Calculated formation energy, volume per atom and density for crystals that contain sulfur

Below are formation energy, volume per atom and density for 9 crystals that contain sulfur. They come from calculations with r2SCAN, carried out in VASP.

| crystal | structure | formation energy (eV/atom) | volume per atom (Å³) | density (g/cm³) |
|---|---|---|---|---|
| Cd3Hg3Te4S2 | Pm | -0.37 | 32.09 | 6.53 |
| Hg2TeS | P-4m2 | -0.16 | 30.69 | 7.59 |
| Sn2TeS | R-3m | -0.32 | 28.01 | 5.88 |
| K2Sb4S7 | C2/c | -0.67 | 27.98 | 3.61 |
| Sn2SeS | R-3m | -0.40 | 25.88 | 5.59 |
| MnCdS2 | R3m | -0.93 | 23.80 | 4.04 |
| Ge6Te2Se3S | C2/m | -0.07 | 23.36 | 5.69 |
| NaScS2 | R-3m | -2.03 | 20.06 | 2.73 |
| Ge3C2S2 | P3 | 0.39 | 19.50 | 3.72 |

Broadly, a higher density comes with a larger volume per atom in this table, although the pattern is not strict. The tendency does not hold for Ge6Te2Se3S and K2Sb4S7. Although Ge6Te2Se3S has the higher density, 5.69 g/cm³ compared with 3.61 g/cm³, its volume per atom of 23.36 Å³ is smaller than the 27.98 Å³ of K2Sb4S7. To get the density in g/cm³, take the mean atomic mass in u, divide it by the volume per atom in Å³, and multiply by 1.6605. The volume per atom is largest for Cd3Hg3Te4S2, with 32.09 Å³, and smallest for Ge3C2S2, with 19.50 Å³. The 4 crystals that contain tellurium have a mean volume per atom of 28.54 Å³, the others one of 23.44 Å³.